## Calculated distance to the site's neighbours and change in volume per atom of point defects in crystals that contain nitrogen

This step of the workflow collects the distance to the site's neighbours and change in volume per atom of 15 point defects in crystals that contain nitrogen, each calculated with GFN1-xTB using tblite.

| crystal | crystal structure | defect | mean distance to neighbours (Å) | change in volume (%) |
|---|---|---|---|---|
| Ti5C2N3 | R-3m | 16.7% B | 2.15 | 0.753 |
| Ga3InN4 | Amm2 | 8.33% Pb, −0.5% biaxial strain in the (010) plane | 2.22 | 1.630 |
| B2PN | P-4m2 | 25% Si | 2.10 | 14.178 |
| BN | wurtzite | P-doped, cell of 36 atoms | 1.80 | 5.347 |
| V2N | P-31m | O-doped, cell of 27 atoms | 2.03 | 0.135 |
| Ti2CN | P-3m1 | 25% Hf | 2.22 | 4.803 |
| Si2GeN4 | Pm | In-doped, cell of 28 atoms | 2.10 | 3.240 |
| Ti3CN2 | P-3m1 | 25% P | 2.53 | 9.798 |
| TiN | rock salt | 12.5% Nb | 2.13 | -6.270 |
| Ti2N | I4_1/amd | Zr-doped, cell of 30 atoms | 2.13 | -0.067 |
| HfTi4N5 | C2/m | S-doped, cell of 30 atoms | 2.34 | 4.586 |
| ZrTi4N5 | R-3m | 5% B | 2.13 | 0.997 |
| Ti8CN7 | Cmmm | 7.14% P | 2.33 | 4.216 |
| Ti8N5 | P-4m2 | O-doped, cell of 26 atoms | 2.12 | 0.337 |
| Ti4CN3 | Pmmm | 8.33% O | 2.17 | 0.616 |

For these crystals, the change in volume per atom does not follow the distance to the site's neighbours in any clear way. Looking at the change in volume per atom column, B2PN with 25% Si comes out on top with 14.178 % and TiN with 12.5% Nb at the bottom with -6.270 %. Although B2PN with 25% Si and O-doped Ti8N5 are close in distance to the site's neighbours (2.10 Å and 2.12 Å), their change in volume per atom is clearly not the same, at 14.178 % for B2PN with 25% Si and 0.337 % for O-doped Ti8N5.